# Minimum direct gaps across crystals that contain selenium

Using HSE06+D3(BJ) as implemented in VASP, we obtain the minimum direct gaps of 12 crystals that contain selenium, shown in the table. The structures come from a prior relaxation with PBE+D3(BJ). Unlike the other columns, the mean atomic mass comes directly from the formula rather than from the calculations.

\begin{tabular}{lrr}
\hline
crystal & minimum direct gap (eV) & mean atomic mass (u) \\
\hline
Sb2Se3 (Pnma) & 1.3 & 96 \\
SrLi4Se2F2 (P4/mmm) & 2.5 & 35 \\
K4SrSe2F2 (P4/mmm) & 2.2 & 49 \\
InSe (C2/m) & 1.7 & 97 \\
Hg3SeS2 (C2) & 1.6 & 124 \\
As2Se3 (R-3m) & 0.5 & 77 \\
GeAsSe (Pnna) & 2.1 & 76 \\
Ga3InTeSe3 (P3m1) & 0.6 & 86 \\
GaInSe2 (P3m1) & 1.1 & 86 \\
Rb4SrSe2F2 (P4/mmm) & 2.1 & 69 \\
GaSe (P6\_3mc) & 1.7 & 74 \\
Na4SrSe2F2 (P4/mmm) & 2.4 & 42 \\
\hline
\end{tabular}

SrLi4Se2F2 has the largest minimum direct gap in the table (2.5 eV), and As2Se3 has the smallest minimum direct gap (0.5 eV). In most cases, the crystal with the larger minimum direct gap has the lower mean atomic mass. InSe departs from this trend: its minimum direct gap is larger than that of As2Se3 (1.7 eV against 0.5 eV), yet its mean atomic mass is higher (97 u against 77 u). Moving one element down its group gives the series Na4SrSe2F2 2.4 eV, K4SrSe2F2 2.2 eV, Rb4SrSe2F2 2.1 eV, and the minimum direct gap drops at each step.